The table holds 7 films that contain selenium with their band gap, ionisation energy and electron affinity, all calculated with PW91 using SIESTA. All geometries come from an earlier relaxation with PBE.

| crystal | crystal structure | film | band gap (eV) | ionisation energy (eV) | electron affinity (eV) |
|---|---|---|---|---|---|
| MgZn2SeS2(11-20) | P3m1 | 5.9 Å | 2.74 | 5.905 | 3.164 |
| Zn5SeS4(11-20) | R3m | 7.8 Å | 2.56 | 6.108 | 3.543 |
| Ge2SnTe2Se(010) | Cm | 8.5 Å | 0.80 | 4.730 | 3.931 |
| Cd5Te2Se2S(11-20) | R3m | 8.9 Å | 1.45 | 5.615 | 4.161 |
| GaTlTeSe(100) | P4/mbm | 4.2 Å | 0.96 | 5.317 | 4.362 |
| Sc2Se3(010) | Pnma | 5.7 Å | 1.31 | 5.785 | 4.480 |
| GeSe2(010) | Fdd2 | 16.1 Å | 1.03 | 5.684 | 4.654 |

As a rough rule, a higher ionisation energy comes with a larger band gap in these crystals. Compare Zn5SeS4(11-20) and MgZn2SeS2(11-20). The ionisation energy of Zn5SeS4(11-20) is higher (6.108 eV against 5.905 eV), and still its band gap is smaller (2.56 eV against 2.74 eV).